Unnamed-code calculations with r2SCAN gave the band gap, effective hole mass and mean nearest-neighbour distance of the 9 single layers set out in the table.

```
crystal    band gap (eV)  hole mass (mₑ)  mean nearest-neighbour distance (Å)
Zr3SnS8              0.4            0.29                               2.5726
PbSb2Te4             1.0            0.28                               3.0945
YTe2I2               1.3            3.21                               2.8752
ScBiSb2S6            1.4            0.96                               2.5628
TaVMoO8              1.8            4.63                               1.7527
Zr4IN4Cl3            2.2            0.51                               2.3325
RbNbCl6              2.5            1.45                               2.5057
LiNbCl6              2.5            2.23                               2.3758
Pb2SeSO6             4.1            8.64                               1.7552
```

Band gap and mean nearest-neighbour distance broadly run against each other here: a larger band gap usually comes with a smaller mean nearest-neighbour distance. It does not hold for RbNbCl6 against TaVMoO8: band gap 2.5 eV against 1.8 eV, but mean nearest-neighbour distance 2.5057 Å against 1.7527 Å, so the mean nearest-neighbour distance of RbNbCl6 is larger. Mean nearest-neighbour distance runs from 1.7527 Å for TaVMoO8 up to 3.0945 Å for PbSb2Te4.